## Calculated formation energy and volume per atom of crystals that contain cobalt

To get a feel for how such data can be read, we start from a table of 11 crystals that contain cobalt. Their formation energy and volume per atom were calculated with PBEsol in the unnamed plane-wave code.

| crystal | structure | formation energy (eV/atom) | volume per atom (Å³) |
|---|---|---|---|
| Co9Mo | P-6m2 | 0.091 | 10.93 |
| Co4Pd | C2/m | 0.070 | 11.37 |
| Co5RhMo2 | Amm2 | -0.108 | 11.60 |
| Al4CoNi3 | R3 | -0.584 | 11.94 |
| LiCo2Sn | Heusler | -0.040 | 12.53 |
| CoCu2Ag | P3m1 | 0.237 | 12.61 |
| Ta3Co3SiGe2 | P-6 | -0.501 | 13.50 |
| TiCoNiSi6 | Imm2 | -0.432 | 13.65 |
| MgCd2CoO4 | P3m1 | -1.264 | 13.72 |
| In2Co3S2 | R-3m | -0.405 | 15.14 |
| CoSb6S2 | P-62m | 0.171 | 22.41 |

Knowing the formation energy of a crystal in this table does not tell us much about its volume per atom, since the two show no clear relation here.